For 7 films that contain rhodium, the table gives the density of states near the Fermi level, net spin moment per atom, work function and surface energy as calculated with PBEsol in VASP.

```
crystal        crystal structure    film  DOS within 0.2 eV of the Fermi level (states/eV per atom)  net moment per atom (μB)  work function (eV)  surface energy (J/m²)
MnRh2Sn(110)             Heusler   8.8 Å                                                        0.6                       1.1                4.67                    1.6
VRh2Sn(100)               I4/mmm   6.0 Å                                                        1.1                       0.4                4.46                    2.1
MnRh(110)              CsCl type  10.6 Å                                                        1.1                       2.0                4.63                    2.3
Co2Rh(10-10)               P-3m1   8.9 Å                                                        1.3                       1.3                4.94                    2.4
CoPt2Rh(010)                C2/m   8.1 Å                                                        1.7                       0.8                5.05                    2.4
CoRh(10-11)                 R-3m   9.0 Å                                                        1.5                       0.9                4.89                    2.5
Co2Rh2Ru(110)             I4/mmm   3.7 Å                                                        1.5                       0.9                5.01                    2.8
```

Co2Rh2Ru(110) has the highest surface energy in the table (2.8 J/m²), and MnRh2Sn(110) has the lowest surface energy (1.6 J/m²). The crystals with a higher density of states near the Fermi level mostly also have a higher surface energy. One exception is CoPt2Rh(010), whose density of states near the Fermi level (1.7 states/eV per atom) is higher than that of CoRh(10-11) (1.5 states/eV per atom) while its surface energy (2.4 J/m²) is lower than that of CoRh(10-11) (2.5 J/m²).